# Computed volume per atom, density and formation energy of crystals of space group Imma

Here is a table of 7 crystals of space group Imma with their volume per atom, density and formation energy, all calculated with PET-OMAD-S in UPET 0.3.1.

| crystal | volume per atom (Å³) | density (g/cm³) | formation energy (eV/atom) |
|---|---|---|---|
| LaGaSe3 | 24.82 | 5.96 | -1.026 |
| WSnSe4 | 25.08 | 6.83 | -0.299 |
| WSnTe4 | 31.31 | 7.19 | 0.025 |
| AlPtPb | 19.18 | 12.39 | -0.320 |
| Hf4SiC | 18.68 | 11.17 | -0.377 |
| ZrTi3N4 | 10.00 | 6.04 | -1.913 |
| WSnS4 | 22.16 | 5.38 | -0.472 |

In most cases, a crystal whose volume per atom is larger also has a formation energy that is higher. An example that does not fit is LaGaSe3 against AlPtPb: 24.82 Å³ against 19.18 Å³ in volume per atom, but -1.026 eV/atom against -0.320 eV/atom in formation energy, so the formation energy of LaGaSe3 is lower. The mean formation energy is -0.249 eV/atom for the 3 crystals that contain tin and -0.909 eV/atom for all the others.